Density, mean nearest-neighbour distance and formation energy of crystals that contain tantalum

This table records the calculated density, mean nearest-neighbour distance and formation energy for 7 crystals that contain tantalum. All calculations were done with r2SCAN in VASP 6.6.1.

| crystal | density (g/cm³) | mean nearest-neighbour distance (Å) | formation energy (eV/atom) |
|---|---|---|---|
| HfTaC2 (P2/m) | 13.589 | 2.256 | -0.995 |
| HfTa2NbC4 (P2/m) | 12.350 | 2.240 | -0.859 |
| Ta2SiGe (Immm) | 11.886 | 2.586 | -0.126 |
| Ti2Ta2AlRu5 (Amm2) | 11.118 | 2.642 | -0.713 |
| ScTaCdAs (Pmmn) | 8.311 | 2.618 | -0.250 |
| Sr3HfTaNbO9 (Amm2) | 7.099 | 2.182 | -3.333 |
| KNa2TaNb2O9 (Pm) | 5.252 | 2.044 | -2.834 |

Crystals with a higher formation energy mostly had a larger mean nearest-neighbour distance as well. The tendency did not hold for Ta2SiGe and Ti2Ta2AlRu5. Although the formation energy of Ta2SiGe was higher (-0.126 eV/atom, compared with -0.713 eV/atom), its mean nearest-neighbour distance came out smaller (2.586 Å, compared with 2.642 Å).